Films that contain silicon: density of states near the Fermi level and work function

For each of 18 films that contain silicon, the table gives density of states near the Fermi level and work function. Values are results of r2SCAN+SOC calculations carried out with the unnamed code. Geometry relaxation had been carried out with r2SCAN and was not repeated here.

| crystal | crystal structure | film | DOS within 0.2 eV of the Fermi level (states/eV per atom) | work function (eV) |
|---|---|---|---|---|
| WSiGe(100) | I4mm | 4.9 Å | 0.42 | 4.9 |
| TiTaSi4(100) | Amm2 | 5.3 Å | 0.60 | 4.7 |
| SiSn2Pb(010) | P2_1/m | 8.9 Å | 0.31 | 4.5 |
| TaW2Si6(100) | C2/m | 15.8 Å | 0.38 | 4.4 |
| W2MoSi4Ge2(100) | Fmm2 | 6.9 Å | 0.64 | 4.3 |
| TiTa2Si2(100) | P4/mbm | 13.2 Å | 0.55 | 4.3 |
| W2MoSi5Ge(010) | Cm | 9.1 Å | 0.46 | 4.3 |
| TaSi2(11-20) | P6_222 | 8.7 Å | 0.29 | 4.2 |
| Ti2SiGe(010) | C2/m | 5.4 Å | 0.83 | 4.1 |
| BaPt4Si4(001) | I4/m | 6.9 Å | 0.42 | 4.1 |
| LaPt2Si2(110) | P4/nmm | 8.5 Å | 0.30 | 4.0 |
| ThRhSi3(100) | I4mm | 6.4 Å | 0.49 | 3.9 |
| ThSi2(110) | I4_1/amd | 5.8 Å | 0.53 | 3.7 |
| BaPdSiGe2(100) | I4mm | 4.5 Å | 0.57 | 3.5 |
| LaAlSi2(11-20) | P-3m1 | 8.3 Å | 0.37 | 3.5 |
| Th3Si2(101) | P4/mbm | 7.3 Å | 0.85 | 3.2 |
| SrPt2Si(11-20) | P6_222 | 4.1 Å | 0.36 | 3.1 |
| BaSi(100) | Cmcm | 9.9 Å | 0.63 | 2.8 |

In this table the density of states near the Fermi level is highest for Th3Si2(101) and lowest for TaSi2(11-20), with values of 0.85 states/eV per atom and 0.29 states/eV per atom. Sorting the crystals by density of states near the Fermi level gives no systematic ordering of the work function. Splitting the table by whether the crystals contain titanium gives mean densities of states near the Fermi level of 0.66 states/eV per atom for those 3 crystals and 0.47 states/eV per atom for the others.